# Calculated density and density of states near the Fermi level for crystals of space group Cmmm

For this report, 9 crystals of space group Cmmm were studied. Their density and density of states near the Fermi level, as calculated with LDA in GPAW, are shown in the table.

| crystal | density (g/cm³) | DOS within 0.2 eV of the Fermi level (states/eV per atom) |
|---|---|---|
| NaSrTa2O6 | 7.77 | 0.167 |
| Cu3Ag | 10.03 | 0.290 |
| TiTa2NbC4 | 10.89 | 0.323 |
| Al7Cu | 3.47 | 0.343 |
| VCoO4 | 5.50 | 0.491 |
| WMo3 | 12.96 | 0.608 |
| HfV2W3 | 15.29 | 0.944 |
| CrPt5 | 19.99 | 1.323 |
| Pt3Rh | 19.89 | 1.764 |

- The density and the density of states near the Fermi level seem to follow each other: in most cases, a crystal with a higher density also has a higher density of states near the Fermi level.
- An exception is NaSrTa2O6: its density is higher than that of Al7Cu (7.77 g/cm³ against 3.47 g/cm³), yet its density of states near the Fermi level is lower (0.167 states/eV per atom against 0.343 states/eV per atom).
- Cu3Ag and VCoO4 also go against the tendency. Although Cu3Ag has a higher density than VCoO4, at 10.03 g/cm³ versus 5.50 g/cm³, the density of states near the Fermi level of Cu3Ag is lower, with 0.290 states/eV per atom against 0.491 states/eV per atom for VCoO4.
- Looking at the density of states near the Fermi level, the two ends of the range are Pt3Rh with 1.764 states/eV per atom and NaSrTa2O6 with 0.167 states/eV per atom.